# Crystals that contain magnesium: electronic permittivity, transverse speed of sound and effective electron mass

Listed here are electronic permittivity, transverse speed of sound and effective electron mass for 9 crystals that contain magnesium. They were obtained from calculations with the unnamed code at the PBEsol level.

| crystal | structure | electronic relative permittivity | transverse speed of sound (km/s) | electron mass (mₑ) |
|---|---|---|---|---|
| MgZn4Te5 | I-4m2 | 8.248 | 1.95 | 0.099 |
| Mg2Zn2CdSe5 | Imm2 | 6.245 | 2.04 | 0.125 |
| Mg2Cd2SeS3 | Cm | 5.252 | 2.08 | 0.175 |
| Mg3Zn3Se2S4 | P3m1 | 5.394 | 2.51 | 0.176 |
| Mg2Zn2CdS5 | I-4m2 | 5.273 | 2.56 | 0.200 |
| Mg8TeSeS6 | Pm | 4.489 | 2.51 | 0.233 |
| Mg4HfSiO8 | F-43m | 3.399 | 3.81 | 0.377 |
| Ca3LiMgB3N6 | R-3m | 4.609 | 4.29 | 0.393 |
| Ca2MgO3 | P-3m1 | 3.770 | 4.82 | 0.661 |

The effective electron mass and the electronic permittivity broadly move in opposite directions: a larger effective electron mass usually comes with a lower electronic permittivity. Mg3Zn3Se2S4 and Mg2Cd2SeS3 do not follow this tendency. Mg3Zn3Se2S4 has the larger effective electron mass (0.176 mₑ against 0.175 mₑ), but its electronic permittivity (5.394) is higher than that of Mg2Cd2SeS3 (5.252). For the 4 crystals in the table that contain zinc, the electronic permittivity averages 6.290. The remaining crystals average 4.304. In this table the electronic permittivity is highest for MgZn4Te5 and lowest for Mg4HfSiO8, with values of 8.248 and 3.399.